### Table: mean nearest-neighbour distance and density for crystals that contain sulfur

We look at 12 crystals that contain sulfur in this table. The columns hold the mean nearest-neighbour distance and density. Every value was calculated with VASP 6.6.1 using optPBE-vdW.

| crystal | mean nearest-neighbour distance (Å) | density (g/cm³) |
|---|---|---|
| HfMoTe2S2 (P-6m2) | 2.7080 | 7.0 |
| SnS2 (CdI2 type) | 2.6138 | 4.2 |
| In2S3 (R-3c) | 2.5978 | 4.7 |
| ScGe2BiS5 (R3m) | 2.5890 | 4.3 |
| In2Cu2Te3S (C2) | 2.5070 | 5.5 |
| TaS2 (R3m) | 2.4929 | 6.7 |
| CuInS2 (P-4m2) | 2.3925 | 4.5 |
| CrCu2S4 (P-42m) | 2.1887 | 3.5 |
| CrCoCuS4 (P222) | 2.1846 | 3.5 |
| CrCo2S4 (P-42m) | 2.1616 | 3.6 |
| SiS2 (Ibam) | 2.1549 | 2.0 |
| C4S3N5 (P-1) | 1.4397 | 2.1 |

For HfMoTe2S2 the density is 7.0 g/cm³. No crystal in the table goes above that. For SiS2 it is 2.0 g/cm³, and none goes below. The density and the mean nearest-neighbour distance tend to rise together in this table. A crystal with a higher density will most often have a larger mean nearest-neighbour distance. A few may break the pattern. Here is a case that breaks the rule. TaS2 has a density of 6.7 g/cm³, SnS2 one of 4.2 g/cm³. So the density is higher for TaS2. Its mean nearest-neighbour distance is 2.4929 Å, though, and that is smaller than 2.6138 Å for SnS2.